The table lists the band gap and mean nearest-neighbour distance of 9 films with (11-20) faces that contain selenium, calculated with PBEsol in VASP.

```
crystal             crystal structure                    film  band gap (eV)  mean nearest-neighbour distance (Å)
Bi4Te2Se(11-20)                  R-3m                   6.6 Å          0.000                                 2.95
Sn5Te4Se(11-20)                  R-3m                   6.6 Å          0.000                                 2.91
HfSe(11-20)                   WC type                   5.2 Å          0.000                                 2.68
NaNbSe2(11-20)               P6_3/mmc                   3.5 Å          0.000                                 2.65
CdPbSeS(11-20)                    R3m                   8.0 Å          1.539                                 2.61
InAgSe2(11-20)                   P3m1                   6.4 Å          0.770                                 2.55
GeSb2Se4(11-20)                  R-3m                   7.7 Å          0.548                                 2.51
Mg3ZnSe4(11-20)                  R-3m                   3.8 Å          2.828                                 2.46
Mg5Zn5Se6O4(11-20)                  –  10 Å, O at the surface          1.719                                 2.16
```

At the extremes of mean nearest-neighbour distance stand Bi4Te2Se(11-20) with 2.95 Å and Mg5Zn5Se6O4(11-20) with 2.16 Å. The mean nearest-neighbour distance mostly falls as the band gap rises: a larger band gap tends to come with a smaller mean nearest-neighbour distance. CdPbSeS(11-20) goes against this: its band gap is larger than that of GeSb2Se4(11-20) (1.539 eV against 0.548 eV), yet its mean nearest-neighbour distance is larger (2.61 Å against 2.51 Å).